### Computed volume per atom, formation energy, shear modulus and density of crystals that contain lithium

For 12 crystals that contain lithium, the volume per atom, formation energy, shear modulus and density were calculated at the PET-OMAD-S level in UPET. The results are tabulated below.

```
crystal             volume per atom (Å³)  formation energy (eV/atom)  shear modulus (GPa)  density (g/cm³)
LiMg7 (P-6m2)                     21.942                     -0.0179                   19              1.7
NaLi5Sb2 (P3m1)                   20.830                     -0.5958                   20              3.0
Li5Mg3 (Cmmm)                     19.890                     -0.0435                   12              1.1
LiSbS2 (R-3m)                     19.800                     -0.6974                   23              4.0
Li2AgAuSn2 (P-6m2)                18.982                     -0.3580                    9              8.1
Li3Ag3Sn2 (Pmm2)                  17.299                     -0.2839                   34              7.0
Li4CuAg3S4 (I-42m)                16.405                     -0.6855                   21              4.6
LiYZnP2 (Pmmm)                    16.216                     -0.7770                   44              4.6
LiCd2Ru (Heusler)                 16.215                      0.0916                   35              8.5
Li13Ge5 (P-3m1)                   14.632                     -0.3773                   26              2.9
LiSiGeN3 (Cm)                     10.403                     -0.8696                   99              4.0
Li4AlGa3C4 (P-43m)                 9.973                      0.0468                  120              4.3
```

The upper end of the shear modulus range was 120 GPa, for Li4AlGa3C4. The lower end was 9 GPa, for Li2AgAuSn2. Crystals with a higher shear modulus generally had a smaller volume per atom.

Against the tendency, NaLi5Sb2 shows a higher shear modulus than Li2AgAuSn2 (20 GPa vs. 9 GPa), while its volume per atom is larger (20.830 Å³ vs. 18.982 Å³). The tendency also failed for LiYZnP2 compared with Li13Ge5. The shear modulus was higher for LiYZnP2, at 44 GPa against 26 GPa for Li13Ge5, and yet the volume per atom of LiYZnP2, at 16.216 Å³, was larger than the 14.632 Å³ of Li13Ge5. These calculations did not establish whether every crystal listed could be made. Some of them existed only on paper.